## Calculated density, formation energy, shear modulus and minimum optical phonon frequency of crystals that contain germanium

Listed here are 20 crystals that contain germanium together with their density, formation energy, shear modulus and minimum optical phonon frequency, which were computed with PET-OMAD-S using UPET.

| crystal | structure | density (g/cm³) | formation energy (eV/atom) | shear modulus (GPa) | min. optical phonon at Γ (cm⁻¹) |
|---|---|---|---|---|---|
| Ge4SnPb4C | R3m | 7.3 | 0.5567 | 18 | 19 |
| Si3GeC2 | C222_1 | 3.8 | 0.1313 | 113 | 150 |
| Si3GeSn2 | Imm2 | 4.4 | 0.1112 | 31 | 54 |
| SiGe3Sn2 | Imm2 | 5.1 | 0.0705 | 29 | 52 |
| Si2Ge3Sn | Imm2 | 4.7 | 0.0393 | 34 | 61 |
| Cu3AuGe4 | P2/m | 8.8 | 0.0354 | 23 | 31 |
| Si7Ge5 | P3m1 | 3.7 | 0.0137 | 46 | 45 |
| Ge3Te2S | P-3m1 | 6.0 | -0.1282 | 30 | -92 |
| Ge6Sn2TeSe7 | Pm | 5.9 | -0.2700 | 24 | 52 |
| ZrW3Si7Ge | I4mm | 8.9 | -0.3754 | 134 | 127 |
| GePb4TeSe4 | R3m | 8.0 | -0.4310 | 22 | 27 |
| Ti3SiGe2 | P6_3/mmc | 5.2 | -0.4880 | 47 | 75 |
| Mo2Si3Ge | Aem2 | 7.1 | -0.4950 | 150 | 136 |
| Hf2SiGe | Pmmm | 10.7 | -0.5291 | 40 | 83 |
| Ti3PtGe4 | Pm | 8.3 | -0.5435 | 40 | 74 |
| Ti3TaGe2 | I4mm | 8.2 | -0.5900 | 55 | 101 |
| HfTi3Ge2 | I4mm | 7.8 | -0.6988 | 57 | 108 |
| HfGeN2 | P4/mmm | 10.1 | -0.7237 | 97 | -121 |
| Mg2ZnGeS4 | P4mm | 3.8 | -0.9393 | 47 | 35 |
| Mg2SiGeN4 | P2_1 | 3.8 | -1.0040 | 91 | 179 |

In general, a higher shear modulus goes along with a higher minimum optical phonon frequency in this set. HfGeN2 and Si3GeSn2 go against this: HfGeN2 has the higher shear modulus of the two (97 GPa against 31 GPa), yet its minimum optical phonon frequency is lower (-121 cm⁻¹ against 54 cm⁻¹). Of all the crystals in the table, Mg2SiGeN4 shows the highest minimum optical phonon frequency (179 cm⁻¹) and HfGeN2 the lowest (-121 cm⁻¹). As is customary, imaginary phonon frequencies appear in the table as negative numbers, and each of them signals that the structure cannot be stable as it stands.